### Shear modulus and bulk modulus of crystals of three elements

The table lists shear modulus and bulk modulus for 14 crystals of three elements. All values were calculated with PBEsol in GPAW.

```
crystal              shear modulus (GPa)  bulk modulus (GPa)
Ca3PbO (Pm-3m)                     47.75                57.1
Ga2AsCl (Pmn2_1)                    9.65                27.3
AlIn5P6 (P-4m2)                    34.40                71.0
NaSrSb (P-62m)                     23.19                31.6
Hg4TeSe3 (Pmm2)                    13.87                48.6
Ba4Bi2O (I4/mmm)                   20.86                35.5
K3SbTe4 (I-43m)                     4.05                13.1
MnInCl3 (R3m)                      15.24                34.3
Cs2CrF6 (Fm-3m)                     2.43                18.2
Ta2Al3Ni (P6_3/mmc)               124.72               180.2
Al2GaSb3 (P3m1)                    29.83                54.0
BaSiF6 (R-3m)                      29.99                61.8
In4SbP3 (I-42m)                    29.04                60.6
ZnCdO2 (P-4m2)                     24.85               124.2
```

The highest shear modulus is that of Ta2Al3Ni, at 124.72 GPa. The lowest shear modulus is that of Cs2CrF6, at 2.43 GPa. The bulk modulus follows the shear modulus in most cases. A higher shear modulus tends to mean a higher bulk modulus. An example that breaks the trend is Ca3PbO, whose shear modulus of 47.75 GPa is higher than the 24.85 GPa of ZnCdO2, but whose bulk modulus of 57.1 GPa is lower than the 124.2 GPa of ZnCdO2.